The table lists 12 crystals that contain cobalt with their shear modulus, bulk modulus, density and formation energy. We calculated these values with PBEsol, using the unnamed code.

| crystal | shear modulus (GPa) | bulk modulus (GPa) | density (g/cm³) | formation energy (eV/atom) |
|---|---|---|---|---|
| CdCoO2 (R-3m) | 35.76 | 173.78 | 7.7 | -0.73 |
| Ti2Co3Pt2Ir (C2/m) | 135.71 | 183.50 | 13.6 | -0.55 |
| Al4CoNi2Cu (Pmmm) | 74.57 | 166.74 | 6.1 | -0.54 |
| CoPtCl6 (R-3) | 26.47 | 41.01 | 4.9 | -0.51 |
| Co3RuSi8 (Pm-3m) | 52.34 | 192.97 | 5.3 | -0.50 |
| TaAlCoNi (P4mm) | 96.47 | 208.83 | 10.7 | -0.44 |
| Al2CoAu (Heusler) | 31.58 | 165.05 | 9.5 | -0.35 |
| ZnFe2Co4Si (P4/mmm) | 102.52 | 226.77 | 8.4 | -0.26 |
| TiNbCo6 (P-6m2) | 123.13 | 250.29 | 9.1 | -0.24 |
| LiSc2Co (Heusler) | 27.93 | 81.57 | 4.0 | -0.15 |
| Fe4Co3Pd (Im-3m) | 49.77 | 212.04 | 9.0 | 0.08 |
| CoW (R-3m) | 67.85 | 273.43 | 15.3 | 0.28 |

A higher shear modulus usually goes with a higher bulk modulus in this set. The trend does not hold for Ti2Co3Pt2Ir and CoW. Ti2Co3Pt2Ir has a shear modulus of 135.71 GPa, which is higher than the 67.85 GPa of CoW. Its bulk modulus of 183.50 GPa is still lower than the 273.43 GPa of CoW. The shear modulus reaches its maximum of 135.71 GPa for Ti2Co3Pt2Ir. Its minimum, 26.47 GPa, belongs to CoPtCl6.